Crystals that contain germanium: effective hole mass and formation energy

The table lists the effective hole mass and formation energy of 6 crystals that contain germanium, calculated with PBE+D3(BJ) in the unnamed plane-wave code. We obtain the mean atomic mass from the formula, not from the calculations.

| crystal | structure | hole mass (mₑ) | formation energy (eV/atom) | mean atomic mass (u) |
|---|---|---|---|---|
| SiGe5AsP5 | Cm | 0.272 | −0.04 | 51.75 |
| GeS2 | Ibam | 1.722 | −0.39 | 45.58 |
| Ge3SnS8 | I-42m | 1.534 | −0.41 | 49.42 |
| Ga4GeS8 | C2/m | 1.159 | −0.57 | 46.77 |
| PbGeO3 | Cmcm | 1.211 | −1.38 | 65.57 |
| GeSnF8 | C2/m | 3.249 | −2.33 | 34.33 |

The effective hole mass peaks at 3.249 mₑ for GeSnF8 and bottoms out at 0.272 mₑ for SiGe5AsP5. The table shows a tendency for the mean atomic mass to decrease as the effective hole mass increases. Ge3SnS8 breaks the pattern relative to Ga4GeS8. Its effective hole mass is larger (1.534 mₑ against 1.159 mₑ), and still its mean atomic mass is higher (49.42 u against 46.77 u).